Screening results: effective electron mass, effective hole mass and volume per atom for crystals of three elements

This table brings together the effective electron mass, effective hole mass and volume per atom of 12 crystals of three elements. The numbers come from calculations with PBE in VASP. Mean atomic masses are included for reference. They come from the formulas, not from the calculations.

| crystal | structure | electron mass (mₑ) | mean atomic mass (u) | hole mass (mₑ) | volume per atom (Å³) |
|---|---|---|---|---|---|
| TiGeO4 | Cmmm | 0.53 | 30.75 | 1.77 | 10.253 |
| Mg2ZnO3 | P-6m2 | 0.29 | 27.00 | 1.76 | 11.505 |
| MgZn2O3 | Cmc2_1 | 0.24 | 33.84 | 0.77 | 12.323 |
| Si3Pb2C5 | C2 | 0.31 | 55.87 | 0.53 | 13.213 |
| Li4AgBr5 | I4/mmm | 0.39 | 53.52 | 0.52 | 22.140 |
| GaAlP2 | Pmc2_1 | 0.32 | 39.66 | 0.34 | 20.874 |
| Ge4TeSe3 | R3m | 0.32 | 81.88 | 0.27 | 25.059 |
| Ge5Te4S | Cm | 0.22 | 90.56 | 0.26 | 26.836 |
| MgCd3Se4 | P-43m | 0.10 | 84.68 | 0.25 | 29.047 |
| Cd5Se2S3 | R3m | 0.09 | 81.62 | 0.24 | 27.617 |
| Ga8SbP7 | Cm | 0.09 | 56.02 | 0.19 | 21.858 |
| CaPbS2 | P4/mmm | 0.16 | 77.85 | 0.13 | 25.373 |

TiGeO4 stands out with the largest effective hole mass in the table (1.77 mₑ), and CaPbS2 has the smallest effective hole mass (0.13 mₑ). The effective hole mass and the volume per atom pull in opposite directions. A larger effective hole mass usually means a smaller volume per atom. Compare Ge5Te4S with Ga8SbP7: the effective hole mass is larger for Ge5Te4S (0.26 mₑ against 0.19 mₑ), while the volume per atom is larger (26.836 Å³ against 21.858 Å³). We also see an exception in MgCd3Se4 compared with CaPbS2. At 0.25 mₑ, MgCd3Se4 has a larger effective hole mass than CaPbS2 (0.13 mₑ), but a larger volume per atom (29.047 Å³ against 25.373 Å³). Splitting the table helps here: crystals that contain oxygen (3 of them) average 1.43 mₑ in effective hole mass, the remaining ones 0.30 mₑ.